The table lists bulk modulus and Debye temperature for 13 crystals that contain lithium. All values were calculated with MACE-MPA-0 in MACE.

| crystal | structure | bulk modulus (GPa) | elastic Debye temperature (K) |
|---|---|---|---|
| Li2NbBiO6 | R-3 | 119 | 499.07 |
| LiZn2O3 | C2/c | 118 | 489.45 |
| BaLi2MgAs2O8 | P-3 | 82 | 476.06 |
| Li3GaMo2As2O14 | P-1 | 71 | 429.79 |
| Li4MgPbO4 | C2/m | 72 | 417.45 |
| Sr2LiReO6 | Fm-3m | 93 | 398.29 |
| LiYSO | P3m1 | 77 | 359.38 |
| RbLiTaNbO6 | R3m | 110 | 357.46 |
| LiGaS2 | P3m1 | 45 | 334.83 |
| LiAsO2 | R-3m | 70 | 323.87 |
| Li2Te | antifluorite | 25 | 285.18 |
| SrLi4Se2I2 | P4/mmm | 24 | 189.73 |
| LiAg7O4 | R-3m | 59 | 110.75 |

Where the Debye temperature is higher, the bulk modulus is mostly higher too. Li3GaMo2As2O14 does not follow this. Its Debye temperature is higher than that of RbLiTaNbO6, 429.79 K against 357.46 K. Yet its bulk modulus is lower: 71 GPa against 110 GPa. Li2NbBiO6 has the highest Debye temperature in the table, 499.07 K. The lowest Debye temperature belongs to LiAg7O4, with 110.75 K. Whether all these crystals can be made is not shown by this kind of calculation. Some are known only on paper.